The table below lists the calculated refractive index at 589 nm and extinction coefficient at 193 nm of 6 crystals of space group R-3m, obtained with r2SCAN in VASP. The mean atomic mass in the table requires no calculation, since it follows from the formula.

| crystal | mean atomic mass (u) | refractive index at 589 nm | extinction coefficient at 193 nm |
|---|---|---|---|
| ScAgO2 | 46.21 | 2.5 | 1.07 |
| Ga4C3 | 44.99 | 3.6 | 2.22 |
| AlAgO2 | 41.71 | 2.4 | 1.12 |
| CdCN2 | 38.11 | 2.1 | 1.21 |
| ZnCN2 | 26.35 | 2.3 | 1.33 |
| Al4C3 | 20.57 | 2.8 | 2.32 |

Of all entries, Al4C3 shows the highest extinction coefficient at 193 nm, 2.32, and ScAgO2 the lowest, 1.07. The mean atomic mass and the extinction coefficient at 193 nm tend to run counter to each other, with a higher mean atomic mass generally accompanied by a lower extinction coefficient at 193 nm. Ga4C3 does not fit this tendency: its mean atomic mass is higher than that of CdCN2 (44.99 u against 38.11 u), yet its extinction coefficient at 193 nm is higher (2.22 against 1.21).